### Lattice parameter b, formation energy, band gap on the k-point mesh and lattice parameter a of crystals of space group Imma that contain fluorine, calculated values

Using VASP 6.6.1 at the PBE+U level, I obtained the lattice parameter b, formation energy, band gap on the k-point mesh and lattice parameter a of 6 crystals of space group Imma that contain fluorine, as listed below. A gap below 0.1 eV counts as zero.

| crystal | b (Å) | formation energy (eV/atom) | gap on the k-point mesh (eV) | a (Å) |
|---|---|---|---|---|
| RbCoCuF5 | 7.498 | -2.37 | 0.6 | 6.33 |
| CaLiFe2F7 | 7.470 | -3.10 | 3.4 | 7.35 |
| K2GaCoF7 | 10.651 | -2.89 | 3.4 | 7.61 |
| RbCoNiF6 | 7.353 | -2.50 | 1.3 | 7.28 |
| MnTlAg2F7 | 11.243 | -2.04 | 0.3 | 7.87 |
| CsTiFeF6 | 7.717 | -3.22 | 0.0 | 7.46 |

In most cases, the crystal with the larger lattice parameter b also has the larger lattice parameter a. Not every pair follows this. For RbCoCuF5 the lattice parameter b is 7.498 Å and for CaLiFe2F7 it is 7.470 Å, so RbCoCuF5 has the larger lattice parameter b, yet the lattice parameter a of RbCoCuF5, 6.33 Å, is smaller than that of CaLiFe2F7, 7.35 Å. The lattice parameter b ranges from 7.353 Å for RbCoNiF6 up to 11.243 Å for MnTlAg2F7.